The table brings together 10 crystals that contain nitrogen and their mean nearest-neighbour distance, minimum optical phonon frequency, formation energy and maximum zone-centre phonon frequency without LO shift, every figure the result of a calculation with PET-OMat-S, run in UPET 0.3.1.

\begin{tabular}{lrrrr}
\hline
crystal & mean nearest-neighbour distance (Å) & min. optical phonon at Γ (cm⁻¹) & formation energy (eV/atom) & max. phonon at Γ, no LO shift (cm⁻¹) \\
\hline
TiMoN2 (R-3m) & 2.126 & -123 & -0.98 & 525 \\
ZrHfWN3 (Imm2) & 2.202 & -77 & -1.20 & 588 \\
Al3Ga3SbN5 (P3m1) & 2.000 & 17 & -0.67 & 737 \\
TiTaNb4N6 (P3m1) & 2.182 & 72 & -1.06 & 555 \\
AlIn4N5 (C2/m) & 2.226 & 86 & 0.04 & 564 \\
TiTa2CN2 (P-3m1) & 2.179 & 86 & -1.13 & 631 \\
Mg2GeSnN4 (Pc) & 1.985 & 121 & -0.50 & 691 \\
VCr2WN2 (P4mm) & 2.020 & 129 & -0.47 & 621 \\
Al5GaN6 (R3) & 1.906 & 198 & -1.31 & 703 \\
Ti2N (rutile) & 2.078 & 231 & -1.37 & 621 \\
\hline
\end{tabular}

The mean nearest-neighbour distance spans the range from 1.906 Å for Al5GaN6 to 2.226 Å for AlIn4N5. The mean nearest-neighbour distance and the maximum zone-centre phonon frequency without LO shift pull in opposite directions for most of these crystals, a larger mean nearest-neighbour distance generally coming with a lower maximum zone-centre phonon frequency without LO shift. One pair that breaks the pattern is ZrHfWN3 and TiMoN2. Although ZrHfWN3 has a larger mean nearest-neighbour distance (2.202 Å, compared with 2.126 Å for TiMoN2), its maximum zone-centre phonon frequency without LO shift is higher (588 cm⁻¹, compared with 525 cm⁻¹). In the table of phonon frequencies, a negative value stands for an imaginary frequency, which means the structure is not stable in this form.